Crystals that contain aluminium: Fermi velocity, maximum zone-centre phonon frequency without LO shift and volume per atom

The table lists Fermi velocity, maximum zone-centre phonon frequency without LO shift and volume per atom for 6 crystals that contain aluminium. All values were calculated with r2SCAN in GPAW 26.7.0.

```
crystal,structure,mean Fermi velocity (×10⁵ m/s),"max. phonon at Γ, no LO shift (cm⁻¹)",volume per atom (Å³)
Al3W,I4/mmm,4.12,382.09,14.966
Al3Rh,Cu3Au type,6.56,375.92,14.303
Al2In,CdI2 type,13.59,269.02,19.422
Al2Rh,antifluorite,8.38,307.68,16.629
TiAl3,I4/mmm,5.02,362.65,15.656
Li2AlRu,F-43m,5.89,454.82,13.280
```

The largest volume per atom in the table belongs to Al2In. The smallest belongs to Li2AlRu. There is a tendency here. A higher maximum zone-centre phonon frequency without LO shift mostly means a smaller volume per atom. Compare Al3W with Al3Rh. Al3W has the higher maximum zone-centre phonon frequency without LO shift: 382.09 cm⁻¹ against 375.92 cm⁻¹. Its volume per atom is larger, though: 14.966 Å³ against 14.303 Å³.